Volume per atom and density for a set of crystals of space group Pmmn that contain oxygen

Calculations with PET-OMAD-S in UPET were carried out for 8 crystals of space group Pmmn that contain oxygen, and the resulting volume per atom and density are tabulated below. Unlike the other columns, the mean atomic mass is obtained from the formula alone and was not calculated.

\begin{tabular}{lrrr}
\hline
crystal & volume per atom (Å³) & density (g/cm³) & mean atomic mass (u) \\
\hline
Nb2O5 & 13.9 & 4.5 & 38.0 \\
V2O5 & 12.8 & 3.4 & 26.0 \\
CaMgO2 & 11.5 & 3.5 & 24.1 \\
MgCo2O4 & 9.4 & 5.2 & 29.5 \\
MgCdO2 & 11.3 & 6.2 & 42.2 \\
MgHgO2 & 12.1 & 8.8 & 64.2 \\
ZrHfO4 & 11.0 & 8.4 & 55.6 \\
Ta2O5 & 13.8 & 7.6 & 63.1 \\
\hline
\end{tabular}

At one end of the range lies Nb2O5, whose volume per atom of 13.9 Å³ is the largest in the table. At the other end lies MgCo2O4, with 9.4 Å³. The density and the volume per atom appear to vary independently of each other in this set. The density is obtained as the mean atomic mass divided by the volume per atom. With the mass in u and the volume in Å³, the quotient is multiplied by 1.6605 to give g/cm³. Along V2O5 12.8 Å³, Nb2O5 13.9 Å³, Ta2O5 13.8 Å³, where one element moves down its group while the rest is kept fixed, the volume per atom rises at some steps and falls at others.